A table of density, net spin moment per atom, lattice parameter a and formation energy for crystals of space group P3m1 that contain phosphorus

Below are 15 crystals of space group P3m1 that contain phosphorus with their density, net spin moment per atom, lattice parameter a and formation energy, each calculated with PBEsol using VASP.

| crystal | density (g/cm³) | net moment per atom (μB) | a (Å) | formation energy (eV/atom) |
|---|---|---|---|---|
| EuGeP2 | 4.5 | 1.70 | 4.032 | -0.2346 |
| Mn3Cu3Sb2P | 7.0 | 1.42 | 4.138 | 0.1667 |
| EuZnCdP2 | 6.3 | 1.40 | 4.158 | -0.6616 |
| EuZn2AsP | 6.5 | 1.40 | 4.096 | -0.7169 |
| EuZn2BiP | 7.6 | 1.40 | 4.292 | -0.4602 |
| EuZn2SbP | 6.6 | 1.39 | 4.245 | -0.5698 |
| EuCd2SbP | 7.0 | 1.39 | 4.490 | -0.5336 |
| CrFeAsP | 6.6 | 0.58 | 3.464 | -0.3340 |
| Co2PCl | 5.5 | 0.50 | 3.006 | -0.1188 |
| VMnAsP | 6.5 | 0.40 | 3.190 | -0.5509 |
| MnCrGeP | 7.1 | 0.36 | 2.933 | -0.3400 |
| FeMoSbP | 8.3 | 0.26 | 3.281 | -0.2346 |
| Ni2PBr | 5.5 | 0.15 | 3.420 | -0.0615 |
| TiAlInP3 | 3.5 | 0.15 | 3.967 | -0.3276 |
| Ni2PCl | 5.2 | 0.11 | 3.103 | -0.1828 |

There is a tendency for the net spin moment per atom and the lattice parameter a to rise together, so a larger net spin moment per atom usually comes with a larger lattice parameter a. One exception is EuGeP2, with a net spin moment per atom of 1.70 μB and a lattice parameter a of 4.032 Å, compared with EuCd2SbP, with a net spin moment per atom of 1.39 μB and a lattice parameter a of 4.490 Å. Its net spin moment per atom is larger, but its lattice parameter a is smaller. Along EuZn2AsP 1.40 μB, EuZn2SbP 1.39 μB, EuZn2BiP 1.40 μB, where one element moves down its group, the net spin moment per atom shows no steady trend. The mean net spin moment per atom is 1.45 μB for the 6 crystals that contain europium and 0.44 μB for all others. In this table, EuGeP2 has the largest net spin moment per atom, at 1.70 μB, and Ni2PCl the smallest, at 0.11 μB.